Table of gap between filled and empty levels and maximum atomic spin moment for point defects in crystals that contain oxygen

The table lists the gap between filled and empty levels and maximum atomic spin moment of 8 point defects in crystals that contain oxygen, calculated with HSE06 in the unnamed code.

| crystal | crystal structure | defect | gap between filled and empty levels (eV) | max. spin moment of an atom (μB) |
|---|---|---|---|---|
| MnNiHO3 | Cmc2_1 | Au-doped, cell of 24 atoms | 3.26 | 3.45 |
| WO3 | P4/ncc | Rh-doped, cell of 32 atoms | 0.19 | 1.06 |
| Ta2O5 | C2/c | 12.5% Ir | 1.55 | 0.95 |
| LaVO4 | P2_1/c | W-doped, cell of 24 atoms | 2.35 | 0.76 |
| GeO2 | Pbcn | Li-doped, cell of 24 atoms | 0.19 | 0.75 |
| Si2N2O | Cmc2_1 | middle pair of Nb dopants, cell of 40 atoms | 2.05 | 0.49 |
| Sr2GeO4 | Ama2 | Y-doped, cell of 28 atoms | 1.53 | 0.18 |
| SiO2 | I-42d | Bi-doped, cell of 48 atoms | 1.68 | 0.17 |

W-doped LaVO4 and Li-doped GeO2 share almost the same maximum atomic spin moment (0.76 μB and 0.75 μB). The gap between filled and empty levels still differs clearly, 2.35 eV for W-doped LaVO4 against 0.19 eV for Li-doped GeO2. Knowing the maximum atomic spin moment of a crystal in this table tells little about its gap between filled and empty levels.